## Calculated minimum direct gaps for crystals of space group C222 that contain oxygen

We ran LDA calculations in Quantum ESPRESSO for 6 crystals of space group C222 that contain oxygen, and the table shows the resulting minimum direct gaps. Structure relaxation was done in an earlier step, using PBE. The mean atomic mass column needs no calculation of its own, since the formula fixes it.

| crystal | minimum direct gap (eV) | mean atomic mass (u) |
|---|---|---|
| Si2CO6 | 5.8 | 18.2 |
| ZrSi2O6 | 5.0 | 27.0 |
| TiSi2O6 | 4.1 | 22.2 |
| Si2SnO6 | 3.1 | 30.1 |
| Hf3TiO8 | 3.0 | 59.3 |
| TiSn3O8 | 2.3 | 44.3 |

Of all entries, TiSn3O8 has the smallest minimum direct gap and Si2CO6 the largest, at 2.3 eV and 5.8 eV respectively. As a rule of thumb for this set, the higher the mean atomic mass, the smaller the minimum direct gap, with some exceptions. The trend does not hold for ZrSi2O6 and TiSi2O6. ZrSi2O6 has a higher mean atomic mass than TiSi2O6 (27.0 u and 22.2 u). Its minimum direct gap of 5.0 eV is still larger than the 4.1 eV of TiSi2O6. Of the crystals in the table, 3 contain titanium. Their mean minimum direct gap is 3.1 eV, while the rest average 4.6 eV.